Below are 13 crystals of four elements with their band gaps, calculated with TASK using GPAW. Relaxation of the structures was done separately, with rev-vdW-DF2. The mean atomic mass is not a calculated result. It follows from the formula.

```
crystal	mean atomic mass (u)	band gap (eV)
GeBi2Sb2S7 (P3m1)	80	1.139
GeSnTeSe (Pmn2_1)	99	0.697
GaGe2BiS5 (P3m1)	65	0.545
GeBi2Sb2Se7 (P3m1)	107	0.720
ScGe2SbSe5 (P3m1)	79	0.863
InGe2BiS5 (P3m1)	70	1.253
Sn2SbS2I3 (Cmc2_1)	100	1.386
ScGe2SbS5 (P3m1)	52	1.053
ScGe2SbTe5 (P3m1)	106	0.335
Ge4TeSe2S (Pm)	76	0.866
Ge2SbS2I3 (Cmcm)	89	1.419
GeSnTeSe (Pm)	99	0.696
Pb4TeSeS2 (Pmm2)	137	0.895
```

By band gap, Ge2SbS2I3 comes out on top with 1.419 eV and ScGe2SbTe5 at the bottom with 0.335 eV. There is no obvious link between the band gap and the mean atomic mass here. Swapping one element for the next one down its group lowers the band gap each time: ScGe2SbS5 1.053 eV, ScGe2SbSe5 0.863 eV, ScGe2SbTe5 0.335 eV.